For 10 films with (100) faces, the surface energy and work function were computed at the PBEsol level in Quantum ESPRESSO 7.5 and are listed here.

| crystal | crystal structure | film | surface energy (J/m²) | work function (eV) |
|---|---|---|---|---|
| AlB2PN2(100) | Imm2 | 4.0 Å | 1.3 | 4.735 |
| Cr2In(100) | I4/mmm | 9.0 Å | 2.1 | 4.117 |
| NbWMo(100) | Fmm2 | 4.8 Å | 3.6 | 4.039 |
| TiAsTe(100) | Immm | 7.1 Å | 1.2 | 4.616 |
| ZrMoTe8(100) | P422 | 12.9 Å | 0.2 | 4.776 |
| Co2NiCu(100) | I4/mmm | 3.4 Å | 2.4 | 4.778 |
| CoIrSi2(100) | P2_1 | 9.1 Å | 2.5 | 4.877 |
| In(100) | I4/mmm | 6.7 Å | 0.5 | 4.084 |
| W2MoSi6(100) | Fmmm | 6.8 Å | 2.5 | 4.372 |
| Y3Ru(100) | Pnma | 3.6 Å | 1.2 | 2.847 |

No clear trend linked the surface energy to the work function in this set of crystals.